### Maximum shift of a host atom and outward shift of the neighbours across selenium vacancies

The table holds calculated maximum shift of a host atom and outward shift of the neighbours for 7 selenium vacancies. All runs used PET-MAD-S 1.6 in UPET 0.3.1.

| crystal | crystal structure | defect | max. shift of a host atom (Å) | mean outward shift of neighbours (Å) |
|---|---|---|---|---|
| Zn3SeS2 | P3m1 | Se vacancy (site 1 of 2), cell of 35 atoms | 0.6 | −0.3 |
| GeSb2Te3Se | – | Se vacancy, sheet, cell of 27 atoms | 0.3 | −0.1 |
| Zn5TeSe3S | Imm2 | Se vacancy (site 2 of 3), cell of 29 atoms | 0.8 | −0.1 |
| PdSe2 | Pa-3 | Se vacancy, cell of 23 atoms | 0.1 | 0.0 |
| BiSbTe2Se | – | Se vacancy (next to 1 Bi and 2 Sb), sheet, cell of 19 atoms | 0.2 | 0.0 |
| TaMo3Se8 | – | Se vacancy (site 2 of 4), sheet, cell of 35 atoms | 0.1 | 0.0 |
| Cd4SeS3 | P3m1 | Se vacancy, cell of 31 atoms | 0.6 | −0.3 |

Crystals with a larger maximum shift of a host atom mostly have a smaller outward shift of the neighbours, though not in every case. The Se vacancy in Zn5TeSe3S and the Se vacancy in Zn3SeS2 do not fit the tendency. With 0.8 Å against 0.6 Å, the Se vacancy in Zn5TeSe3S has the larger maximum shift of a host atom, while its outward shift of the neighbours of −0.1 Å is larger than the −0.3 Å of the Se vacancy in Zn3SeS2.